In the table that follows, 21 crystals that contain indium are listed together with their effective electron mass and effective hole mass, as calculated with PBE+D3(BJ) in CP2K. All calculations were performed on structures that had been relaxed with PBEsol beforehand. The mean atomic mass is included for comparison. It is obtained from the formula rather than from the calculations.

| crystal | electron mass (mₑ) | mean atomic mass (u) | hole mass (mₑ) |
|---|---|---|---|
| In7AsP6 (R3m) | 0.036 | 76.0 | 0.115 |
| AlGaInN3 (P3m1) | 0.153 | 42.3 | 0.570 |
| Al6GaInAs8 (P1) | 0.102 | 59.1 | 0.196 |
| Al2Ga3InAs6 (P31m) | 0.046 | 69.0 | 0.118 |
| AlGa8InAs10 (P-4) | 0.026 | 72.4 | 0.068 |
| AlGaInP3 (Cm) | 0.365 | 50.7 | 0.249 |
| Al3InO6 (R3) | 0.365 | 29.2 | 2.132 |
| Al3InAs4 (Cc) | 0.086 | 61.9 | 0.206 |
| Al2GaIn2Sb5 (Cm) | 0.030 | 96.2 | 0.071 |
| Zn2Al3InO8 (R-3m) | 0.303 | 32.5 | 1.765 |
| Al3InB2N6 (P1) | 0.436 | 25.1 | 0.930 |
| Ga3In3As2P4 (Cm) | 0.047 | 68.9 | 0.107 |
| AlIn5As2P4 (Cm) | 0.049 | 72.9 | 0.112 |
| AlGaInP3 (Imm2) | 0.160 | 50.7 | 0.238 |
| Ga2InN3 (R3) | 0.102 | 49.4 | 0.283 |
| Al2GaInO6 (Cm) | 0.307 | 33.5 | 3.569 |
| Ga2InP3 (R3) | 0.116 | 57.9 | 0.224 |
| Al4InP5 (R3m) | 0.340 | 37.8 | 0.387 |
| InCu7O4 (C2/m) | 0.171 | 52.0 | 1.411 |
| AlIn4AsP4 (Imm2) | 0.069 | 68.5 | 0.150 |
| Ga5InN6 (Cm) | 0.138 | 45.6 | 0.389 |

At one end of the range lies Al3InB2N6, with an effective electron mass of 0.436 mₑ, and at the other end lies AlGa8InAs10, with an effective electron mass of 0.026 mₑ. A tendency is seen for the effective electron mass to decrease as the mean atomic mass increases: crystals with a higher mean atomic mass mostly show a smaller effective electron mass.

The tendency does not hold for AlGaInP3 (Cm) and AlGaInN3. Here AlGaInP3 (Cm) has the higher mean atomic mass (50.7 u, against 42.3 u for AlGaInN3), but its effective electron mass, 0.365 mₑ, is larger than the 0.153 mₑ found for AlGaInN3. A mean effective electron mass of 0.058 mₑ is obtained for the 8 crystals that contain arsenic, as compared with 0.230 mₑ for the others.